Below are the effective hole mass and band gap for 7 crystals that contain bismuth. I obtained every value from WC calculations run in FLEUR MaX-R8.1. The starting point was a set of structures relaxed earlier with PBE.

```
crystal           structure  hole mass (mₑ)  band gap (eV)
YBiTeO2                I4mm           0.371            0.7
ScBiSb2Te4Se2            Pm           0.399            0.7
LuBiO3                 P3m1           0.555            1.8
ZrCoBi         half-Heusler           1.204            1.0
GaBiO3             P6_3/mmc           1.296            1.4
La2AlBiO6               R-3           2.010            1.9
Cs2NaBiF6             Fm-3m           5.781            5.0
```

Cs2NaBiF6 comes out with the largest effective hole mass in the table, 5.781 mₑ, while the smallest effective hole mass, 0.371 mₑ, belongs to YBiTeO2. As far as I can see, the effective hole mass tends to follow the band gap: where the band gap is larger, the effective hole mass is usually larger too. I note an exception in LuBiO3 compared with ZrCoBi: its band gap is larger (1.8 eV versus 1.0 eV), while its effective hole mass is smaller (0.555 mₑ versus 1.204 mₑ).